For 17 crystals of space group Amm2, we report the refractive index at 589 nm and lattice parameter b as obtained from calculations with r2SCAN, run in VASP 6.6.1.

| crystal | refractive index at 589 nm | b (Å) |
|---|---|---|
| Zn2Cu4GeSnSe8 | 2.793 | 7.97 |
| VTlF8 | 1.954 | 6.21 |
| AlAgS2 | 2.633 | 7.65 |
| Zr2TiNbN2 | 3.263 | 7.67 |
| TaTlF8 | 1.744 | 6.62 |
| Mg4GaInAg2S8 | 2.398 | 8.15 |
| ScB3N4 | 2.552 | 7.10 |
| Zr2HfTiN2 | 3.176 | 7.68 |
| Li8GeSnO8 | 1.769 | 7.94 |
| NbTlF8 | 1.775 | 6.56 |
| Zr2TiTaN2 | 3.287 | 7.70 |
| Ba3SnO4 | 2.349 | 7.96 |
| Ag2HgSnSe2S2 | 2.830 | 8.32 |
| Ba3PbO4 | 2.359 | 7.90 |
| Zn2Cu4SiGeSe8 | 2.999 | 7.85 |
| Ba3CdO4 | 2.278 | 7.86 |
| AlAgSe2 | 2.745 | 8.12 |

There is no evident connection between the lattice parameter b and the refractive index at 589 nm of the crystals listed here. In the series VTlF8 1.954, NbTlF8 1.775, TaTlF8 1.744, where only one element changes as it moves down its group, the refractive index at 589 nm falls at every step.